**Crystals of space group P6/mmm that contain silicon: maximum zone-centre phonon frequency without LO shift, density and lattice parameter a**

Below are 6 crystals of space group P6/mmm that contain silicon with their maximum zone-centre phonon frequency without LO shift, density and lattice parameter a, calculated with PBEsol using GPAW 26.7.0. Unlike the other columns, the mean atomic mass needs no calculation. The formula gives it.

<table>
<tr><th>crystal</th><th>max. phonon at Γ, no LO shift (cm⁻¹)</th><th>mean atomic mass (u)</th><th>density (g/cm³)</th><th>a (Å)</th></tr>
<tr><td>LaPd2Si3</td><td>358</td><td>72.67</td><td>7.11</td><td>5.347</td></tr>
<tr><td>LaZn3Si2</td><td>322</td><td>65.20</td><td>6.13</td><td>5.552</td></tr>
<tr><td>LaSi2</td><td>399</td><td>65.03</td><td>5.14</td><td>4.112</td></tr>
<tr><td>BaSi2</td><td>433</td><td>64.50</td><td>4.40</td><td>4.105</td></tr>
<tr><td>YSi2</td><td>419</td><td>48.36</td><td>4.31</td><td>4.077</td></tr>
<tr><td>SrSi2</td><td>413</td><td>47.93</td><td>3.58</td><td>4.111</td></tr>
</table>

Of all entries, LaZn3Si2 has the largest lattice parameter a (5.552 Å) and YSi2 the smallest lattice parameter a (4.077 Å). As a rule, a higher maximum zone-centre phonon frequency without LO shift comes with a smaller lattice parameter a here, with some exceptions. Compare BaSi2 and YSi2. The maximum zone-centre phonon frequency without LO shift is 433 cm⁻¹ for BaSi2 and 419 cm⁻¹ for YSi2, so BaSi2 has the higher maximum zone-centre phonon frequency without LO shift. Still, its lattice parameter a of 4.105 Å is larger than the 4.077 Å of YSi2. The 3 crystals that contain lanthanum have a mean lattice parameter a of 5.004 Å, the rest one of 4.098 Å.